**Results for films with (010) faces: ionisation energy and minimum direct gap**

I ran PBEsol calculations in VASP for 10 films with (010) faces, and the table gives the resulting ionisation energy and minimum direct gap.

```
crystal           crystal structure    film  ionisation energy (eV)  minimum direct gap (eV)
CaF2(010)                      Pnma   7.1 Å                    7.89                      6.7
CdBiBrO2(010)                P2_1/m   6.3 Å                    5.97                      2.9
Ta2O5(010)                     Pmmn  19.5 Å                    5.64                      1.9
LaSbO4(010)                    Pbcn  12.9 Å                    5.33                      2.7
Ga5AsP4(010)                     Cm   7.8 Å                    5.27                      1.4
Ga2InAsP2(010)                   Cm   8.0 Å                    5.20                      1.2
Si2GeC(010)                      Cm   6.8 Å                    5.03                      0.4
AlIn4Sb2P3(010)                 R3m   8.6 Å                    4.99                      1.0
Ga3In2As3P2(010)               Imm2   4.1 Å                    4.98                      1.1
La2S2O(010)                    Pnma   6.1 Å                    4.87                      2.0
```

There is a general tendency for the minimum direct gap to be larger in crystals whose ionisation energy is higher, with some departures. One departure from the trend: Ga2InAsP2(010) has a higher ionisation energy than La2S2O(010) (5.20 eV versus 4.87 eV), while its minimum direct gap is smaller (1.2 eV versus 2.0 eV). At the upper end of the minimum direct gap values is CaF2(010) with 6.7 eV. At the lower end is Si2GeC(010) with 0.4 eV. For the 4 crystals that contain phosphorus, the minimum direct gap averages 1.2 eV. The remaining crystals average 2.8 eV.